# Fermi velocity, density, maximum zone-centre phonon frequency without LO shift and minimum optical phonon frequency in a set of crystals of space group Fmmm

The table covers 7 crystals of space group Fmmm. Its columns give the Fermi velocity, density, maximum zone-centre phonon frequency without LO shift and minimum optical phonon frequency, computed with PBEsol in VASP.

| crystal | mean Fermi velocity (×10⁵ m/s) | density (g/cm³) | max. phonon at Γ, no LO shift (cm⁻¹) | min. optical phonon at Γ (cm⁻¹) |
|---|---|---|---|---|
| TaW2 | 7.9 | 18.7 | 195 | 119.8 |
| Ta2W | 5.6 | 17.9 | 168 | 102.5 |
| AgRe2 | 6.6 | 17.2 | 210 | −63.7 |
| Ta2Ag | 4.6 | 15.1 | 176 | 73.3 |
| CoMo2 | 4.9 | 10.3 | 265 | 126.9 |
| Nb2Ag | 4.7 | 9.5 | 199 | 73.2 |
| SiC | 6.7 | 3.0 | 1129 | 227.4 |

Compare the density with the maximum zone-centre phonon frequency without LO shift. In most cases the crystal whose density is higher has the lower maximum zone-centre phonon frequency without LO shift. TaW2 and Ta2W break the pattern. With 18.7 g/cm³ against 17.9 g/cm³, TaW2 has the higher density. Its maximum zone-centre phonon frequency without LO shift of 195 cm⁻¹ is higher than the 168 cm⁻¹ of Ta2W. The highest density belongs to TaW2, with 18.7 g/cm³. The lowest density belongs to SiC, with 3.0 g/cm³. Read the minus signs with care. A negative entry here is an imaginary frequency, and it tells us that the structure is unstable as it stands.